Calculated elastic constant C13, elastic constant C33, maximum zone-centre phonon frequency without LO shift and elastic constant C11 of crystals that contain germanium

For this screening we calculated the elastic constant C13, elastic constant C33, maximum zone-centre phonon frequency without LO shift and elastic constant C11 of 9 crystals that contain germanium using SevenNet-l3i5 as implemented in SevenNet, and the results are collected in the table.

| crystal | structure | C13 (GPa) | C33 (GPa) | max. phonon at Γ, no LO shift (cm⁻¹) | C11 (GPa) |
|---|---|---|---|---|---|
| ZrHfGe2O8 | I-4m2 | 134.5 | 421.16 | 855.75 | 345 |
| NiIrRu2Ge2 | P-4m2 | 207.9 | 373.36 | 257.90 | 243 |
| Mo2GeC | P-6m2 | 141.6 | 347.07 | 455.08 | 289 |
| Ir8Si7Ge | R3 | 208.1 | 287.52 | 379.37 | 299 |
| Mg2HfGeO6 | R3 | 74.2 | 220.17 | 661.35 | 290 |
| In2CdGeO6 | R3 | 89.4 | 195.59 | 608.74 | 255 |
| VCu2Ge | P4/mmm | 128.3 | 186.45 | 291.03 | 191 |
| HfGeN2 | R-3m | 129.2 | 176.56 | 506.70 | 344 |
| Ge2TeS3 | R-3m | 28.8 | 88.37 | 305.86 | 62 |

The maximum zone-centre phonon frequency without LO shift spans from 257.90 cm⁻¹ for NiIrRu2Ge2 up to 855.75 cm⁻¹ for ZrHfGe2O8. The elastic constant C11 and the maximum zone-centre phonon frequency without LO shift follow each other fairly well. A higher elastic constant C11 usually means a higher maximum zone-centre phonon frequency without LO shift. Compare Ir8Si7Ge with In2CdGeO6: the elastic constant C11 is higher for Ir8Si7Ge (299 GPa against 255 GPa), while the maximum zone-centre phonon frequency without LO shift is lower (379.37 cm⁻¹ against 608.74 cm⁻¹). NiIrRu2Ge2 and Ge2TeS3 break the pattern as well: NiIrRu2Ge2 has the higher elastic constant C11 (243 GPa against 62 GPa), yet its maximum zone-centre phonon frequency without LO shift is lower than that of Ge2TeS3 (257.90 cm⁻¹ against 305.86 cm⁻¹). ZrHfGe2O8 and HfGeN2 have nearly the same elastic constant C11 (345 GPa and 344 GPa), but their values of maximum zone-centre phonon frequency without LO shift differ clearly: 855.75 cm⁻¹ against 506.70 cm⁻¹. Of all the crystals, 3 contain oxygen. Their mean maximum zone-centre phonon frequency without LO shift is 708.61 cm⁻¹, against 365.99 cm⁻¹ for the remaining ones.